## Computed band gap and minimum optical phonon frequency, crystals that contain indium

This table gives calculated band gap and minimum optical phonon frequency of 8 crystals that contain indium. The calculations were done with PBE in Quantum ESPRESSO. Unlike the other values, the mean atomic mass comes directly from the formula.

| crystal | band gap (eV) | mean atomic mass (u) | min. optical phonon at Γ (cm⁻¹) |
|---|---|---|---|
| LiInO2 (Cmmm) | 1.413 | 38.44 | 59 |
| Al2InP3 (Pmm2) | 1.545 | 43.62 | 59 |
| Al2InP3 (P3m1) | 1.350 | 43.62 | 66 |
| AlInCu2S4 (P-3m1) | 1.165 | 49.64 | 20 |
| In2BAs2P (I-4m2) | 0.000 | 70.21 | 47 |
| AlIn2Sb2As (Imm2) | 0.000 | 95.84 | 38 |
| InCuTe2 (P3m1) | 0.000 | 108.39 | 27 |
| GaIn2Sb3 (P3m1) | 0.000 | 110.77 | 31 |

In general, the mean atomic mass decreases as the band gap increases, though not in every case. Compare Al2InP3 (Pmm2) and LiInO2. With 1.545 eV, the band gap of Al2InP3 (Pmm2) is larger than the 1.413 eV of LiInO2, yet its mean atomic mass, 43.62 u, is higher than 38.44 u. Averaged over the 4 crystals that contain aluminium, the band gap is 1.015 eV. For the remaining crystals it is 0.353 eV.